# Crystals with the wurtzite structure, calculated bulk modulus, lattice parameter a, maximum zone-centre phonon frequency without LO shift and minimum optical phonon frequency

The bulk modulus, lattice parameter a, maximum zone-centre phonon frequency without LO shift and minimum optical phonon frequency given here for 12 crystals with the wurtzite structure were calculated, with PBE as the method and CP2K as the code.

| crystal | bulk modulus (GPa) | a (Å) | max. phonon at Γ, no LO shift (cm⁻¹) | min. optical phonon at Γ (cm⁻¹) |
|---|---|---|---|---|
| BN | 366 | 2.557 | 1116 | 475.15 |
| SiC | 213 | 3.088 | 822 | 264.10 |
| AlN | 189 | 3.127 | 707 | 240.03 |
| BP | 161 | 3.200 | 804 | 220.27 |
| GaN | 171 | 3.232 | 655 | 171.60 |
| AlP | 82 | 3.888 | 428 | 108.19 |
| WN | 303 | 2.909 | 712 | 86.95 |
| InN | 120 | 3.597 | 538 | 83.28 |
| AlAs | 67 | 4.047 | 350 | 71.92 |
| ZnS | 70 | 3.852 | 323 | 69.75 |
| ZnSe | 56 | 4.060 | 202 | 52.59 |
| HgS | 50 | 4.254 | 265 | 25.07 |

At the top of the range in lattice parameter a sits HgS with 4.254 Å, and at the bottom BN with 2.557 Å. As a rule, the lattice parameter a tends to be smaller where the bulk modulus is higher. An example that does not fit is GaN, whose bulk modulus (171 GPa) is higher than that of BP (161 GPa), although its lattice parameter a (3.232 Å) is larger than that of BP (3.200 Å). If we take only the 5 crystals that contain nitrogen, the mean lattice parameter a is 3.084 Å, compared with 3.770 Å for the remaining ones.